**Computed defect formation energy and maximum gap near the Fermi level of point defects in crystals that contain scandium**

All values in the table come from PBEsol calculations in the unnamed code, and they cover the defect formation energy and maximum gap near the Fermi level of 13 point defects in crystals that contain scandium.

| crystal | crystal structure | defect | defect formation energy (eV) | max. gap near the Fermi level (eV) |
|---|---|---|---|---|
| Sc3In2N5 | Immm | In-on-Sc antisite (site 2 of 2), cell of 30 atoms | 4.7 | 1.313 |
| Sc3AlIn2N6 | P31m | Sc vacancy, cell of 35 atoms | 10.4 | 0.996 |
| Sc2Se3 | R-3 | Sc vacancy (site 2 of 3), cell of 39 atoms | 7.0 | 0.861 |
| ScGaCu2O4 | P-3m1 | Sc-on-Cu antisite, cell of 32 atoms | -1.5 | 1.004 |
| Sc2SeO2 | I4/mmm | O vacancy, cell of 24 atoms | 5.7 | 0.986 |
| ScInN2 | R-3m | N vacancy, cell of 27 atoms | 2.9 | 1.476 |
| BaScIO2 | Cmcm | O vacancy, cell of 29 atoms | 6.2 | 2.590 |
| ScIn2Cu3O6 | C2/m | In interstitial, cell of 37 atoms | 2.5 | 0.879 |
| Sc2AlGaO6 | Cm | H interstitial, cell of 31 atoms | 1.4 | 3.029 |
| YScInN3 | P3m1 | Y-on-Sc antisite, cell of 24 atoms | 0.4 | 1.065 |
| Sc2InN3 | P-3m1 | N vacancy (next to 3 In and 3 Sc), cell of 23 atoms | 2.3 | 0.614 |
| SrSc2ZrO6 | Pmc2_1 | O vacancy (site 4 of 4), cell of 39 atoms | 6.0 | 2.583 |
| Sc3AlGaN5 | Cm | N vacancy (next to 1 Al and 5 Sc), cell of 29 atoms | 3.8 | 0.395 |

I can't see any clear relation between the maximum gap near the Fermi level and the defect formation energy in this table. The defect energies are for neutral defects, with atoms exchanged with the pure elements.